### Formation energy, density and mean nearest-neighbour distance of crystals that contain hafnium

This table summarises the formation energy, density and mean nearest-neighbour distance of 8 crystals that contain hafnium. The values are not measured but were calculated with MACE-MPA-0+D3(BJ) in MACE. It should be kept in mind that the mean atomic mass is determined by the formula, not by the calculations. A calculation of this type says nothing about whether a given crystal can be made, and some of those listed here exist only on paper.

| crystal | structure | formation energy (eV/atom) | density (g/cm³) | mean atomic mass (u) | mean nearest-neighbour distance (Å) |
|---|---|---|---|---|---|
| CeHfO4 | P4/mmm | -3.662 | 8.80 | 64 | 2.24 |
| BaSrHf2O6 | I-42m | -3.625 | 7.94 | 68 | 2.21 |
| Sr4ZrHf3O12 | P4/m | -3.604 | 7.03 | 58 | 2.18 |
| Sr2HfTiO6 | P4/m | -3.498 | 6.42 | 50 | 2.12 |
| Sr3HfTiO7 | I4mm | -3.413 | 5.99 | 50 | 2.14 |
| SrCaHfSnO6 | F-43m | -3.001 | 6.39 | 52 | 2.21 |
| HfSiO4 | P-4m2 | -2.887 | 7.39 | 45 | 1.87 |
| ZrHfS4 | P2/m | -1.669 | 5.06 | 66 | 2.54 |

Crystals with a larger mean nearest-neighbour distance tend, on the whole, to have a higher mean atomic mass as well. CeHfO4 departs from this trend. Its mean nearest-neighbour distance is larger than that of BaSrHf2O6 (2.24 Å against 2.21 Å), yet its mean atomic mass is lower (64 u against 68 u). The mean nearest-neighbour distance ranges from 1.87 Å for HfSiO4 to 2.54 Å for ZrHfS4.